# Minimum direct gaps in crystals that contain oxygen

The following table contains the minimum direct gaps of 10 crystals that contain oxygen. None of the values are measured. They were obtained from calculations with r2SCAN in Quantum ESPRESSO. The atomic positions and cell shapes were optimized in advance with another method, PBEsol. The mean atomic mass is not a result of the calculations. It follows directly from the chemical formula.

| crystal | structure | mean atomic mass (u) | minimum direct gap (eV) |
|---|---|---|---|
| Ti2N2O | Cmc2_1 | 27.9 | 2.608 |
| NaNbO3 | Amm2 | 32.8 | 3.433 |
| NaLaTi2O6 | P4/mmm | 35.4 | 2.759 |
| MgZn3O4 | Pm | 35.6 | 1.825 |
| HfTi3O8 | P-4m2 | 37.5 | 2.804 |
| LiNb2AgO6 | R3 | 39.7 | 2.528 |
| Y2TaNbO8 | Pnc2 | 48.3 | 3.493 |
| Rb2O | antifluorite | 62.3 | 2.517 |
| BaSrO2 | P4/mmm | 64.2 | 2.635 |
| La2SO2 | P-3m1 | 68.4 | 3.891 |

In this set, La2SO2 stands at the top in minimum direct gap, with 3.891 eV, and MgZn3O4 at the bottom, with 1.825 eV. For the crystals listed, the mean atomic mass and the minimum direct gap appear to vary independently of each other. Little separates NaLaTi2O6 and MgZn3O4 in mean atomic mass (35.4 u and 35.6 u), but their minimum direct gap clearly differs, at 2.759 eV and 1.825 eV respectively.